## Minimum direct gaps calculated for crystals of four elements

Listed here are 16 crystals of four elements together with their minimum direct gaps, which were obtained from HSE06@PBE calculations in GPAW. Structural relaxation had been carried out separately with PBE, prior to the calculations reported here. The mean atomic mass is not a calculated result but follows directly from the chemical formula.

```
crystal     structure  minimum direct gap (eV)  mean atomic mass (u)
Ge2SnTe2S          Cm                      0.9                  91.9
Al2GaSb2As         Pm                      1.0                  73.7
Sr2YInTe5      Cmc2_1                      1.5                 113.0
CsRbSn2Cl6     P4/mmm                      1.5                  66.8
NaAg2SbS4       I-42m                      1.7                  61.1
Ag5PS4Cl2        Amm2                      2.8                  64.1
Mg2ZnCdS4       I-42m                      3.3                  44.3
YAl3Ga2N6        P3m1                      3.4                  32.8
Ga3In3WO12         R3                      3.6                  48.9
Sr2AlSbO6       Fm-3m                      3.6                  42.0
MgCdGe2O6          R3                      4.0                  37.8
KLiTa2O6          R3m                      4.4                  50.4
Li6MoSiO8          Pm                      4.7                  18.4
Li2NbSbO6         R-3                      4.9                  32.5
Si2GeSnO8          C2                      5.2                  31.3
Cs2NaYCl6       Fm-3m                      6.7                  59.0
```

In most cases, a higher mean atomic mass goes together with a smaller minimum direct gap. Compared with YAl3Ga2N6, Cs2NaYCl6 has a higher mean atomic mass (59.0 u vs. 32.8 u) and still a larger minimum direct gap (6.7 eV vs. 3.4 eV), contrary to the trend.

Among these crystals, Cs2NaYCl6 has the largest minimum direct gap, 6.7 eV, and Ge2SnTe2S the smallest minimum direct gap, 0.9 eV. Splitting the table into the 7 crystals that contain oxygen and the rest gives mean values of minimum direct gap of 4.3 eV and 2.5 eV, respectively.